Using GPAW with WC, I calculated the mean nearest-neighbour distances of 9 crystals with the half-Heusler structure, and these are the values. Only the mean atomic mass is not a calculated quantity here, since it follows from the formula.

```
crystal  mean nearest-neighbour distance (Å)  mean atomic mass (u)
LuAuSn                                 2.844                   164
HfInAu                                 2.770                   163
LuNiBi                                 2.733                   148
ZrInAu                                 2.781                   134
TiInAu                                 2.709                   120
MgAuSn                                 2.784                   113
TiCuMo                                 2.564                    69
TiMoSi                                 2.562                    57
NaZnN                                  2.284                    34
```

Broadly, the mean atomic mass rises with the mean nearest-neighbour distance across the table, though not in every case. One exception is MgAuSn: its mean nearest-neighbour distance is larger than that of LuNiBi (2.784 Å against 2.733 Å), yet its mean atomic mass is lower (113 u against 148 u). The largest mean nearest-neighbour distance I found is that of LuAuSn (2.844 Å). The smallest mean nearest-neighbour distance is that of NaZnN (2.284 Å).